## Computed longitudinal speed of sound, shear modulus and minimum optical phonon frequency for crystals of space group Imm2 that contain carbon

The longitudinal speed of sound, shear modulus and minimum optical phonon frequency of 9 crystals of space group Imm2 that contain carbon were computed at the MACE-MPA-0 level with MACE 0.3.16. The table below gives the results.

| crystal | longitudinal speed of sound (km/s) | shear modulus (GPa) | min. optical phonon at Γ (cm⁻¹) |
|---|---|---|---|
| ZrSi4Ge4C | 5.0 | 22.64 | 33.0 |
| Hf2GeC | 3.7 | 56.33 | 76.7 |
| GePb3C2 | 3.2 | 25.60 | 48.5 |
| HfTaWC3 | 6.6 | 198.67 | 56.4 |
| TaVWC3 | 6.7 | 156.92 | 79.4 |
| W3MoC4 | 7.4 | 227.66 | 143.5 |
| GeSn3C2 | 4.7 | 34.88 | 79.5 |
| Si3GeC2 | 8.1 | 68.91 | 151.1 |
| Si4SnC5 | 9.5 | 134.55 | 141.7 |

Across the table, the minimum optical phonon frequency ranged from 33.0 cm⁻¹ for ZrSi4Ge4C to 151.1 cm⁻¹ for Si3GeC2. A higher longitudinal speed of sound tended to go with a higher minimum optical phonon frequency. An exception appeared between ZrSi4Ge4C and Hf2GeC. The longitudinal speed of sound was 5.0 km/s for ZrSi4Ge4C and 3.7 km/s for Hf2GeC, but the minimum optical phonon frequency was 33.0 cm⁻¹ and 76.7 cm⁻¹, so the minimum optical phonon frequency of ZrSi4Ge4C was lower.